### Minimum direct gap and effective electron mass for a set of crystals that contain hafnium

Below are the minimum direct gap and effective electron mass of 7 crystals that contain hafnium. They come from rSCAN calculations in VASP. Before these calculations, all structures had been relaxed with PBEsol. The mean atomic mass is not a calculated result. It follows from the formula.

| crystal | mean atomic mass (u) | minimum direct gap (eV) | electron mass (mₑ) |
|---|---|---|---|
| Hf3Ge3N8 (P-6) | 62 | 2.08 | 0.3 |
| HfNiSi (half-Heusler) | 88 | 1.39 | 0.6 |
| Zr2HfTiO8 (P2/m) | 45 | 2.19 | 1.5 |
| HfGeO4 (Cmmm) | 53 | 2.23 | 0.4 |
| Zr2HfO6 (P-3m1) | 51 | 4.25 | 0.9 |
| Zr2HfSiO8 (Pmmm) | 43 | 2.21 | 0.6 |
| HfZn2PbO6 (R3) | 61 | 1.98 | 0.3 |

In most cases, a higher mean atomic mass goes with a smaller minimum direct gap. An exception is HfGeO4. Its mean atomic mass of 53 u is higher than the 45 u of Zr2HfTiO8. Its minimum direct gap of 2.23 eV is larger than the 2.19 eV of Zr2HfTiO8.